# Data set on sheets that contain tellurium: band gap and energy above the bulk

This section reports the band gap and energy above the bulk of 12 sheets that contain tellurium. The values were calculated with VASP, using LDA.

```
crystal            form  band gap (eV)  energy above the bulk (J/m²)
ZnPbTe2    single layer           1.38                          0.19
InTe           3 layers           0.60                          0.17
HfTe2          4 layers           0.00                          0.33
GeBi2Te4       2 layers           0.48                          0.30
HfTeS          3 layers           0.00                          0.22
Sb2TeSeS       3 layers           0.19                          0.29
CdPbTe2        2 layers           0.66                          0.24
Sb2Te3         2 layers           0.32                          0.33
Bi2Te3         2 layers           0.43                          0.28
BiSbTe2Se      2 layers           0.34                          0.30
In2TeSe    single layer           1.08                          0.17
GePbTeC    single layer           0.00                          0.40
```

The band gaps roughly run against the energies above the bulk, with the smaller band gaps found mostly among the crystals of higher energy above the bulk. Compare GeBi2Te4 and HfTeS: the energy above the bulk is higher for GeBi2Te4 (0.30 J/m² against 0.22 J/m²), whereas the band gap of GeBi2Te4 is larger (0.48 eV against 0.00 eV). This does not follow the tendency.